This table gathers calculated elastic constant C12, Debye temperature and mean nearest-neighbour distance for 9 crystals that contain magnesium. The calculations were done in SevenNet 0.13.0 with SevenNet-l3i5.

| crystal | structure | C12 (GPa) | elastic Debye temperature (K) | mean nearest-neighbour distance (Å) |
|---|---|---|---|---|
| Ca2MgTeO6 | Fm-3m | 68.9 | 608 | 2.10 |
| Mg3GaInO6 | R3m | 103.4 | 495 | 1.99 |
| MgSnP2 | P3m1 | 36.0 | 287 | 2.52 |
| Mg4Sb2O | I4/mmm | 45.6 | 281 | 2.39 |
| Mg3Zn2Se2S3 | R3m | 43.5 | 279 | 2.43 |
| MgPbSeS | P4/mmm | 54.3 | 259 | 2.88 |
| MgZn3Se4 | P3m1 | 41.6 | 230 | 2.50 |
| Mg6Te4SeS | P3 | 28.7 | 215 | 2.64 |
| MgHg4Te4Se | I-4 | 27.3 | 138 | 2.78 |

On the whole, the elastic constant C12 goes up with the Debye temperature: where the Debye temperature is higher, the elastic constant C12 tends to be higher too. Not every pair fits. MgSnP2 has a Debye temperature of 287 K and MgPbSeS one of 259 K, so the Debye temperature of MgSnP2 is higher, but the elastic constant C12 of MgSnP2 is lower: 36.0 GPa, compared with 54.3 GPa for MgPbSeS.